**Table of mean nearest-neighbour distance and surface energy for films that contain lanthanum**

This entry collects the mean nearest-neighbour distance and surface energy of 13 films that contain lanthanum. The values are results of PET-OMat-S calculations performed with UPET 0.3.1.

| crystal | crystal structure | film | mean nearest-neighbour distance (Å) | surface energy (J/m²) |
|---|---|---|---|---|
| LaC2(110) | I4/mmm | 5.6 Å | 1.744 | 0.55 |
| LaB5P(110) | P4mm | 8.9 Å | 1.885 | 2.03 |
| LiLaVO4(100) | P4/nmm | 5.7 Å | 1.995 | 0.85 |
| LaGaO3(11-20) | R-3c | 5.6 Å | 2.023 | 0.75 |
| LaCo2As2(101) | I4/mmm | 11.4 Å | 2.434 | 0.92 |
| LaNi2Ge2(100) | I4/mmm | 8.3 Å | 2.479 | 1.14 |
| La2Ni2Sn(100) | P4/mbm | 3.7 Å | 2.540 | 0.91 |
| LaMnSi2(001) | Cmcm | 6.0 Å | 2.562 | 1.28 |
| La2InNi2(100) | P4/mbm | 11.3 Å | 2.732 | 0.95 |
| LaTiGe2(001) | Cmcm | 10.4 Å | 2.737 | 1.16 |
| LaPd3(111) | Cu3Au type | 4.8 Å | 2.836 | 0.93 |
| LaI(11-20) | NiAs type | 9.9 Å | 3.269 | 0.47 |
| SrLaBi(100) | I4/mmm | 4.9 Å | 3.341 | 0.50 |

Comparison of the surface energy with the mean nearest-neighbour distance reveals no consistent tendency in either direction. The surface energy ranges from 0.47 J/m² for LaI(11-20) to 2.03 J/m² for LaB5P(110).